Here we compare 10 nickel vacancies by their maximum shift of a host atom and outward shift of the neighbours. Every value comes from an EAM calculation in LAMMPS.

| crystal | crystal structure | defect | max. shift of a host atom (Å) | mean outward shift of neighbours (Å) |
|---|---|---|---|---|
| TaNi5 | F-43m | Ni vacancy (16-fold site), cell of 23 atoms | 0.03 | 0.010 |
| FeCoNi | I4mm | Ni vacancy, cell of 26 atoms | 0.02 | -0.020 |
| CoNiCu | P3m1 | Ni vacancy, cell of 26 atoms | 0.05 | -0.030 |
| CoNi3 | I4/mmm | Ni vacancy (site 2 of 2), cell of 31 atoms | 0.03 | -0.030 |
| FeNi4 | I4/m | Ni vacancy, cell of 29 atoms | 0.06 | -0.032 |
| Al2CoNi | P4/mmm | Ni vacancy, cell of 31 atoms | 0.04 | -0.041 |
| Fe7Ni | Cmmm | Ni vacancy, cell of 31 atoms | 0.09 | -0.049 |
| Fe2Co2NiPt | P4mm | Ni vacancy, cell of 23 atoms | 0.10 | -0.051 |
| Fe4Co3Ni | I4/mmm | Ni vacancy, cell of 31 atoms | 0.09 | -0.075 |
| Al4Ni | R-3m | Ni vacancy, cell of 34 atoms | 0.09 | -0.078 |

The table shows an opposing tendency: a larger outward shift of the neighbours usually goes with a smaller maximum shift of a host atom. Compare the Ni vacancy in Fe2Co2NiPt with the Ni vacancy in Al4Ni. The outward shift of the neighbours is larger for the Ni vacancy in Fe2Co2NiPt, -0.051 Å against -0.078 Å, and still the maximum shift of a host atom of the Ni vacancy in Fe2Co2NiPt is larger: 0.10 Å against 0.09 Å. Between the Ni vacancy in Al4Ni, at -0.078 Å, and the Ni vacancy in TaNi5, at 0.010 Å, lie the outward shifts of the neighbours of all the other crystals.